Using UPET and PET-OMat-S, I worked out the change in volume per atom and distance to the site's neighbours of 12 point defects in crystals that contain oxygen. The results are gathered in the table.

| crystal | crystal structure | defect | change in volume (%) | mean distance to neighbours (Å) |
|---|---|---|---|---|
| SrWO4 | I4_1/a | V-doped, cell of 24 atoms | -1.1 | 1.7546 |
| Li2NbCo3O8 | R-3m | Mg-doped, cell of 28 atoms | 2.4 | 2.0756 |
| ZnCdW2O8 | P2 | Nb-doped, cell of 24 atoms | 0.8 | 2.0427 |
| BaSrTi2O6 | Cm | 16.7% N | 1.3 | 2.0711 |
| CdSnO3 | R32 | Ga-doped, cell of 30 atoms | -2.0 | 2.1302 |
| Ba2ZrO4 | I4/mmm | Ta-doped, cell of 35 atoms | -0.8 | 2.0261 |
| Na2Cu2TeO6 | C2/m | P-doped, cell of 44 atoms | 3.8 | 2.2232 |
| ZnI2O6 | P2_1 | 12.5% Si | -2.8 | 1.6281 |
| MgBi2O6 | P4_2/mnm | 25% As | -6.8 | 1.8921 |
| MnGeO3 | R-3 | Bi-doped, cell of 40 atoms | 3.6 | 2.2615 |
| Sr2NiMoO6 | I4/m | In-doped, cell of 40 atoms | 2.1 | 2.1361 |
| VO2 | rutile | 25% Bi, +2.4% biaxial strain in the (001) plane | 7.5 | 2.1792 |

If I sort the table by change in volume per atom, VO2 with 25% Bi comes out on top at 7.5 % and MgBi2O6 with 25% As at the bottom at -6.8 %. I see a general tendency for the change in volume per atom to be larger when the distance to the site's neighbours is larger. It is a tendency, not a law. Ga-doped CdSnO3 and Nb-doped ZnCdW2O8 break the pattern. With 2.1302 Å, Ga-doped CdSnO3 has the larger distance to the site's neighbours (against 2.0427 Å for Nb-doped ZnCdW2O8), while its change in volume per atom of -2.0 % is smaller than the 0.8 % of Nb-doped ZnCdW2O8.